Using VASP 6.6.1, I obtained the net spin moment per atom, formation energy and degree of spin polarisation near the Fermi level of 15 crystals that contain iron at the r2SCAN level. These calculated values are listed in the table.

| crystal | net moment per atom (μB) | formation energy (eV/atom) | degree of spin polarisation (%) |
|---|---|---|---|
| FeNi (Pmma) | 1.81 | −0.06 | 53 |
| GaFeCo2 (Heusler) | 1.29 | −0.28 | 5 |
| Fe3SeO6 (R3) | 0.44 | −1.19 | 13 |
| Fe3Co3Pt2 (P-4m2) | 1.91 | −0.18 | 62 |
| Mg2Fe3Co3C2 (P-4m2) | 1.04 | 0.08 | 50 |
| Mg2FeBr6 (Fm-3m) | 0.47 | −0.75 | 80 |
| Al2FeCo4W (R-3m) | 1.00 | −0.33 | 99 |
| FePbO2 (Cmcm) | 0.69 | −1.08 | 22 |
| BiFeO3 (cubic perovskite) | 0.81 | −1.24 | 44 |
| Ba2FePbO6 (Fm-3m) | 0.40 | −2.07 | 74 |
| Sr2FeWO6 (Fm-3m) | 0.40 | −2.69 | 100 |
| Fe3Pd3Pt2 (P-4m2) | 1.41 | −0.20 | 56 |
| FeNi2Pd (R3m) | 1.20 | 0.04 | 71 |
| FeCoNi (I4mm) | 1.80 | −0.04 | 60 |
| Fe2Sb (P4/nmm) | 1.79 | 0.04 | 24 |

As a rule, though not without exception, a crystal with a higher formation energy also has a larger net spin moment per atom here. The trend breaks down for Mg2Fe3Co3C2 relative to Fe3Co3Pt2. Its formation energy is higher, at 0.08 eV/atom against −0.18 eV/atom, but its net spin moment per atom is smaller, at 1.04 μB against 1.91 μB.